This table covers 14 point defects in crystals that contain sulfur. For each crystal it gives maximum gap near the Fermi level and defect formation energy. The values come from PBEsol calculations run in VASP.

```
crystal    crystal structure                                                                                    defect  max. gap near the Fermi level (eV)  defect formation energy (eV)
CaSO4                 P6_222                                                               S vacancy, cell of 35 atoms                                2.71                         9.213
Cd4TeSe2S                 Pm  Te-on-Se antisite (site 2 of 2), −1% biaxial strain in the (001) plane, cell of 32 atoms                                0.21                         0.524
TiP2S6                  Fdd2                                           P-on-S antisite (site 2 of 3), cell of 36 atoms                                0.55                         2.147
TlBiS2                  R-3m                                                              Tl vacancy, cell of 27 atoms                                0.38                         1.327
Mo3Se2S4                   –                                   S-on-Se antisite (site 2 of 2), sheet, cell of 27 atoms                                1.72                        -0.395
Zn2BeCdS4               P3m1                                                              Cd vacancy, cell of 31 atoms                                2.00                         2.843
Hf2TiS6                    –                                                Hf-on-Ti antisite, sheet, cell of 36 atoms                                0.64                        -0.880
Zn3CdS4                 P3m1                                                          S interstitial, cell of 33 atoms                                1.22                         1.838
ZnAl2S4               spinel                                                          O interstitial, cell of 29 atoms                                1.74                        -0.701
CdHgS2                    Cm              Hg interstitial, −2.4% biaxial strain in the (10-10) plane, cell of 33 atoms                                0.60                         1.759
PbS2                  I4/mcm                                                              Pb vacancy, cell of 23 atoms                                0.36                         0.650
ZnS                   P6_3mc       S vacancy (site 2 of 2), +1.6% biaxial strain in the (0001) plane, cell of 31 atoms                                1.53                         2.195
Cd2HgS3                 P3m1                                         Hg-on-Cd antisite (site 2 of 2), cell of 24 atoms                                0.22                         0.902
CdZnS2                 P-4m2                                                          O interstitial, cell of 33 atoms                                1.25                        -0.066
```

No clear tendency links the defect formation energy to the maximum gap near the Fermi level in these data. The largest maximum gap near the Fermi level in the table is that of the S vacancy in CaSO4, 2.71 eV. The smallest is that of the Te-on-Se antisite in Cd4TeSe2S, 0.21 eV. Consider the 5 crystals that contain zinc. Their maximum gap near the Fermi level averages 1.55 eV. The remaining crystals average 0.82 eV. The workflow treats the defects as neutral. The reference for exchanged atoms is the pure elements.